### Computed minimum direct gap and electron affinity for a set of films that contain oxygen

For 13 films that contain oxygen, the minimum direct gap and electron affinity given below were obtained from LDA calculations performed with VASP 6.6.1.

```
crystal           crystal structure                     film  minimum direct gap (eV)  electron affinity (eV)
TaNbO5(100)                  Pmn2_1                    9.5 Å                     2.09                    4.39
SrO(110)                  rock salt                    5.4 Å                     1.04                    2.09
SnSiO4(100)                 P-42_1m                    8.9 Å                     1.96                    5.96
AlInO3(11-20)                   R3c                   10.2 Å                     1.92                    4.96
MgO(001)                  rock salt                   12.5 Å                     3.80                    1.71
Ta2O5(010)                     Cmmm                   19.4 Å                     1.91                    5.05
Au4S3O3(100)                     C2                    8.6 Å                     0.32                    5.88
Si2N2O(010)                  Cmc2_1                   11.0 Å                     3.22                    3.71
Li2ZrMoO6(11-20)                R-3                    7.6 Å                     2.00                    5.07
ScInCu2O4(11-20)              P-3m1                    8.1 Å                     0.64                    4.08
Ga2O3(100)                        –  12 Å, Ga at the surface                     2.38                    4.93
CdSnO3(0001)                    R-3                    9.9 Å                     1.76                    4.98
ScInCdO4(11-20)                 R3m                    6.8 Å                     1.68                    4.27
```

Within this set, the electron affinity does not vary in any consistent way with the minimum direct gap. The largest electron affinity in the table is that of SnSiO4(100), at 5.96 eV, whereas MgO(001), at 1.71 eV, has the smallest.